**Density, volume per atom and formation energy of crystals that contain tin: calculated values**

Listed below are the density, volume per atom and formation energy of 10 crystals that contain tin. All values were calculated at the r2SCAN level, with GPAW used throughout.

```
crystal               structure  density (g/cm³)  volume per atom (Å³)  formation energy (eV/atom)
Si5Sn2C                    Cmm2            3.965                 20.41                       0.353
Cu2GeSnP4                   I-4            4.622                 19.86                      −0.064
MgCuSn             half-Heusler            5.809                 19.68                      −0.193
Ge6SnPb                    P3m1            6.029                 26.23                       0.153
SnO2                   I4_1/amd            6.178                 13.50                      −1.802
InAgSn2                   P-6m2            7.378                 25.89                       0.118
SnPbO3         cubic perovskite            9.219                 13.47                      −1.550
ZnPtSn2                   P-3m1            9.835                 21.01                      −0.325
InCu2Pd2SnBi2              P3m1            9.955                 20.67                      −0.177
HfPt2Sn                 Heusler           15.808                 18.05                      −0.792
```

Among the crystals listed, the formation energy is highest for Si5Sn2C, at 0.353 eV/atom, and lowest for SnO2, at −1.802 eV/atom. The volume per atom and the formation energy are found to rise together in most cases. ZnPtSn2 goes against this: its volume per atom is larger than that of Cu2GeSnP4 (21.01 Å³ against 19.86 Å³), yet its formation energy is lower (−0.325 eV/atom against −0.064 eV/atom).